This table covers 10 crystals of three elements. Its columns give the elastic constant C33, volume per atom and band gap. The numbers come from PBEsol+D3(BJ) calculations run in GPAW.

| crystal | C33 (GPa) | volume per atom (Å³) | band gap (eV) |
|---|---|---|---|
| GaBP2 (R3m) | 297 | 15.6 | 0.15 |
| Cd2SeS (P-4m2) | 73 | 25.5 | 0.74 |
| CsSnAs (P6_3mc) | 53 | 33.1 | 0.39 |
| TlCuS2 (P-4m2) | 91 | 21.1 | 0.00 |
| GaInSe2 (P4/mmm) | 123 | 21.5 | 0.00 |
| B2SbAs (P-4m2) | 241 | 15.2 | 0.72 |
| B2AsP (P-4m2) | 318 | 12.3 | 0.90 |
| LiICl2 (R-3m) | 126 | 28.8 | 1.36 |
| Hg2SeS (P-4m2) | 70 | 26.5 | 0.00 |
| Al3AsP2 (P3m1) | 162 | 20.8 | 1.17 |

Which crystal has the highest elastic constant C33? The answer is B2AsP, with 318 GPa. The lowest elastic constant C33 is found for CsSnAs, with 53 GPa. A pattern appears when we sort by elastic constant C33. As the elastic constant C33 becomes higher, the volume per atom mostly becomes smaller. Some crystals may break the pattern. Not every crystal follows this trend. Compare LiICl2 with Cd2SeS. LiICl2 has the higher elastic constant C33 of the two, 126 GPa against 73 GPa. Yet its volume per atom is larger, 28.8 Å³ against 25.5 Å³. Now split the table into two groups. 3 crystals contain boron. Their mean elastic constant C33 is 285 GPa. The remaining crystals have a mean elastic constant C33 of 100 GPa.

With PBEsol+D3(BJ), calculated band gaps usually come out smaller than measured values.